## Crystals of space group P4_2/nmc, lattice parameter c, formation energy and mean nearest-neighbour distance

We ran PBE calculations in Quantum ESPRESSO for 7 crystals of space group P4_2/nmc. The table gives the resulting lattice parameter c, formation energy and mean nearest-neighbour distance for each of them.

| crystal | c (Å) | formation energy (eV/atom) | mean nearest-neighbour distance (Å) |
|---|---|---|---|
| ZrO2 | 5.283 | -3.4017 | 2.08 |
| HfO2 | 5.240 | -3.4948 | 2.07 |
| SnO2 | 5.530 | -1.4572 | 2.05 |
| Li6HgO4 | 4.815 | -1.5445 | 1.96 |
| Li6CdO4 | 4.774 | -1.6879 | 1.96 |
| Li6ZnO4 | 4.679 | -1.7960 | 1.94 |
| Li6CoO4 | 4.663 | -1.6416 | 1.94 |

The largest lattice parameter c in the table belongs to SnO2, with 5.530 Å, and the smallest to Li6CoO4, with 4.663 Å. Crystals with a larger lattice parameter c mostly have a larger mean nearest-neighbour distance as well. This does not hold for SnO2 and ZrO2. The lattice parameter c of SnO2 is larger (5.530 Å against 5.283 Å), but its mean nearest-neighbour distance of 2.05 Å is smaller than the 2.08 Å of ZrO2. The lattice parameter c increases step by step through the series Li6ZnO4 4.679 Å, Li6CdO4 4.774 Å, Li6HgO4 4.815 Å.